Using the unnamed code with PBE, we computed the lattice parameter a, elastic constant C12 and transverse speed of sound of 7 crystals of space group Pm-3n. The table summarizes the results.

```
crystal  a (Å)  C12 (GPa)  transverse speed of sound (km/s)
Cr3Si     4.51      129.1                              4.84
Mo3Si     4.91      140.9                              3.82
Mo3Ge     4.96      139.6                              3.47
Nb3Si     5.11      113.6                              3.27
Nb3Sb     5.29      102.1                              3.03
Nb3Bi     5.37       96.3                              2.51
Hf3Ge     5.45       57.8                              1.88
```

Of all entries, Mo3Si has the highest elastic constant C12, at 140.9 GPa, and Hf3Ge the lowest, at 57.8 GPa. Broadly, a higher transverse speed of sound goes with a higher elastic constant C12 in this set. Despite a transverse speed of sound of 4.84 km/s, higher than the 3.82 km/s of Mo3Si, Cr3Si has an elastic constant C12 of 129.1 GPa, which is lower than the 140.9 GPa of Mo3Si. Averaged over the 3 entries that contain silicon, the elastic constant C12 is 127.9 GPa. For the rest it is 98.9 GPa.